### Ionisation energy, electron affinity and minimum direct gap of films with (001) faces

This table lists the ionisation energy, electron affinity and minimum direct gap of 13 films with (001) faces. The values were calculated with HSE06@PBE in GPAW 26.7.0. The structures used here come from an earlier relaxation with PBEsol.

```
crystal,crystal structure,film,ionisation energy (eV),electron affinity (eV),minimum direct gap (eV)
PbGeO3(001),C2/m,13.4 Å,6.2,3.963,2.31
InS(001),Pnnm,3.9 Å,5.9,3.827,2.22
CdBiS2Cl(001),Pnma,18.8 Å,5.6,3.752,1.86
BaZrS3(001),Pnma,3.5 Å,5.3,3.404,1.90
Si(001),diamond,"8.2 Å, H-capped",5.5,3.374,2.14
PbS(001),rock salt,14.8 Å,4.5,3.352,1.12
ZnP2(001),P4_12_12,18.4 Å,5.5,3.336,2.47
BaSnPbO4(001),–,"13 Å, Pb at the surface",6.2,2.525,4.14
MgS(001),rock salt,12.9 Å,6.2,2.325,4.27
NaCl(001),rock salt,14.0 Å,7.7,1.345,6.38
Sr2Ca3Cl10(001),–,"10 Å, Sr at the surface",7.2,1.263,5.97
LiCl(001),rock salt,7.7 Å,8.0,0.973,7.11
RbF(001),rock salt,8.4 Å,7.5,0.684,6.86
```

PbGeO3(001) has an electron affinity of 3.963 eV. This is the largest electron affinity in the table. RbF(001) has the smallest electron affinity, at 0.684 eV. In most cases, a larger minimum direct gap goes with a smaller electron affinity. Comparing PbGeO3(001) and PbS(001) shows an exception. The minimum direct gap is larger for PbGeO3(001) (2.31 eV) than for PbS(001) (1.12 eV). The electron affinity, however, is larger for PbGeO3(001) (3.963 eV) than for PbS(001) (3.352 eV). A mean electron affinity of 3.332 eV is found for the 5 crystals that contain sulfur. The remaining crystals give a mean of 2.183 eV.